Here are work function and density of states near the Fermi level for 9 films that contain gold. Every value was calculated with PBE+D3(BJ), using CP2K. All calculations start from structures already relaxed with PBEsol.

| crystal | crystal structure | film | work function (eV) | DOS within 0.2 eV of the Fermi level (states/eV per atom) |
|---|---|---|---|---|
| MgAu(110) | CsCl type | 13.8 Å | 4.16 | 0.29 |
| Mg2CdAu(110) | Heusler | 9.4 Å | 4.05 | 0.31 |
| AgAu(010) | Pmmn | 12.1 Å | 4.65 | 0.32 |
| Cu2AgAuSn2(100) | I4mm | 6.2 Å | 4.39 | 0.32 |
| In2AuSb2(001) | P2/c | 11.4 Å | 4.30 | 0.33 |
| LiGaAu(110) | half-Heusler | 19.1 Å | 3.44 | 0.39 |
| CuAuSn2(010) | Imm2 | 10.5 Å | 4.52 | 0.45 |
| In4Au(001) | Ccce | 12.8 Å | 3.91 | 0.45 |
| CuAu5Sn6(10-10) | P-3m1 | 11.2 Å | 4.38 | 0.49 |

CuAu5Sn6(10-10) has the highest density of states near the Fermi level here (0.49 states/eV per atom), and MgAu(110) the lowest (0.29 states/eV per atom). No clear trend links density of states near the Fermi level to work function in this set. Splitting the table, the 3 crystals that contain tin average 0.42 states/eV per atom in density of states near the Fermi level, and the others 0.35 states/eV per atom.